For 6 crystals that contain nitrogen, the bulk modulus, volume per atom and shear modulus given here were calculated with rev-vdW-DF2, using VASP.

| crystal | bulk modulus (GPa) | volume per atom (Å³) | shear modulus (GPa) |
|---|---|---|---|
| GaBAsN (P-6m2) | 69.0 | 16.2 | 41 |
| InN (NiAs type) | 154.8 | 13.2 | 37 |
| InN (rock salt) | 166.8 | 12.8 | 99 |
| Ga5BN6 (P-62m) | 94.6 | 12.8 | 47 |
| ScHfN2 (P4/mmm) | 249.2 | 11.4 | 185 |
| BN (rock salt) | 383.3 | 5.4 | 319 |

The volume per atom is largest for GaBAsN and smallest for BN, with values of 16.2 Å³ and 5.4 Å³. As a rule, though with some exceptions, the crystals with the higher shear moduli have the smaller volumes per atom. For GaBAsN (shear modulus 41 GPa, volume per atom 16.2 Å³) and InN (NiAs type) (shear modulus 37 GPa, volume per atom 13.2 Å³), the tendency fails: the higher shear modulus belongs to GaBAsN, yet its volume per atom is larger.